The table below lists the calculated maximum atomic spin moment, band gap and density of states near the Fermi level of 13 crystals that contain oxygen, obtained with r2SCAN in GPAW. Keep in mind that the mean atomic mass follows from the formula alone.

```
crystal    structure  mean atomic mass (u)  max. spin moment of an atom (μB)  band gap (eV)  DOS within 0.2 eV of the Fermi level (states/eV per atom)
CrO2        P4_2/mnm                    28                             2.153            0.0                                                      0.173
SrCrInO4        I4mm                    45                             2.631            0.0                                                      0.117
TiTaO4         I-4m2                    49                             0.615            0.0                                                      0.361
SrMnInO4        I4mm                    46                             3.498            0.0                                                      0.209
ScNiO3          R-3c                    30                             0.972            0.0                                                      0.116
In2CuSnO6      P-6m2                    51                             0.734            0.0                                                      0.090
Sc2TiInO6         R3                    35                             0.707            0.0                                                      0.353
In2CuGeO6      P-6m2                    46                             0.748            0.0                                                      0.081
RbV2SbO6       I-42m                    41                             1.079            0.0                                                      0.354
SrRuO3        I4/mcm                    47                             1.452            0.0                                                      0.249
SrNi3O4       P4/mmm                    41                             0.974            0.0                                                      0.442
CrWPO         P4/nmm                    71                             2.927            0.0                                                      0.321
Sr2RuSnO6     P4/mmm                    49                             1.473            0.0                                                      0.195
```

Comparing maximum atomic spin moment with density of states near the Fermi level row by row, no consistent pattern appears. The 3 crystals that contain chromium have a mean maximum atomic spin moment of 2.570 μB. The others average 1.225 μB.